### Computed Poisson's ratio, minimum direct gap, elastic constant C44 and elastic constant C12 for a set of crystals that contain selenium

The table below lists the Poisson's ratio, minimum direct gap, elastic constant C44 and elastic constant C12 of 6 crystals that contain selenium. All values were calculated with rev-vdW-DF2 in VASP.

| crystal | Poisson's ratio | minimum direct gap (eV) | C44 (GPa) | C12 (GPa) |
|---|---|---|---|---|
| Al2TeSe (R3m) | 0.25 | 1.166 | 8.3 | 20.51 |
| ZrSeS (P-3m1) | 0.22 | 1.156 | 11.7 | 22.61 |
| Hf2Se3S (P3m1) | 0.21 | 1.204 | 11.9 | 24.81 |
| ScSbSe3 (R3m) | 0.24 | 0.846 | 18.9 | 25.84 |
| SiSe2 (I-42d) | 0.23 | 2.313 | 31.6 | -0.12 |
| RuSe2 (Pa-3) | 0.23 | 0.544 | 78.2 | 60.05 |

There is a general tendency for the elastic constant C12 to be lower where the minimum direct gap is larger. The tendency does not hold for every pair. Compare Hf2Se3S and Al2TeSe: Hf2Se3S has the larger minimum direct gap (1.204 eV against 1.166 eV), while its elastic constant C12 is higher (24.81 GPa against 20.51 GPa). Of the crystals in the table, SiSe2 has the largest minimum direct gap, 2.313 eV, and RuSe2 has the smallest, 0.544 eV.